# Computed formation energy, effective electron mass and band gap in crystals of space group C2/m

In this table you will find 11 crystals of space group C2/m. I computed their formation energy, effective electron mass and band gap with PBE+D3(BJ), running VASP.

| crystal | formation energy (eV/atom) | electron mass (mₑ) | band gap (eV) |
|---|---|---|---|
| CdSbSe3 | -0.1762 | 0.1 | 0.43 |
| HgBiO2 | -0.8007 | 0.3 | 1.13 |
| InAuBr4 | -0.6540 | 0.3 | 0.49 |
| AlCuBr4 | -0.9361 | 0.4 | 1.23 |
| ZnCd3Cl8 | -1.1749 | 0.4 | 3.52 |
| HfPt3S8 | -0.6969 | 0.5 | 0.79 |
| LuAuCl4 | -1.4709 | 0.6 | 1.67 |
| ZrHf2TiS8 | -1.6029 | 0.6 | 0.35 |
| ScSbS3 | -1.0754 | 0.6 | 0.36 |
| TaCl4 | -1.4080 | 2.2 | 1.07 |
| NbCl4 | -1.3889 | 2.3 | 0.97 |

At one end of the range in band gap stands ZnCd3Cl8 with 3.52 eV, at the other ZrHf2TiS8 with 0.35 eV. Knowing the formation energy of a crystal in this table tells us little about its band gap. The mean band gap is 1.81 eV for the 4 crystals that contain chlorine and 0.68 eV for all others.